This page collects the calculated mean nearest-neighbour distance, Poisson's ratio and bulk modulus of 6 crystals that contain lutetium, obtained with PBE in Quantum ESPRESSO.

```
crystal	structure	mean nearest-neighbour distance (Å)	Poisson's ratio	bulk modulus (GPa)
LuYO3	P3m1	2.236	0.3746	144.81
LuY3N4	Pm-3m	2.433	0.1938	163.96
LuYN2	P4/mmm	2.412	0.1894	168.31
LuN	rock salt	2.367	0.1801	179.56
NaLuO2	I4_1/amd	2.224	0.2313	108.26
LaLuSO2	P3m1	2.226	0.3227	41.13
```

At 0.3746, the Poisson's ratio of LuYO3 is the highest in the table. At 0.1801, that of LuN is the lowest. Crystals with a higher bulk modulus mostly have a lower Poisson's ratio. LuYO3 and NaLuO2 are an exception. With 144.81 GPa against 108.26 GPa, LuYO3 has the higher bulk modulus, yet its Poisson's ratio of 0.3746 is higher than the 0.2313 of NaLuO2. Mean Poisson's ratio: 0.3095 for the 3 crystals that contain oxygen, 0.1878 for the others.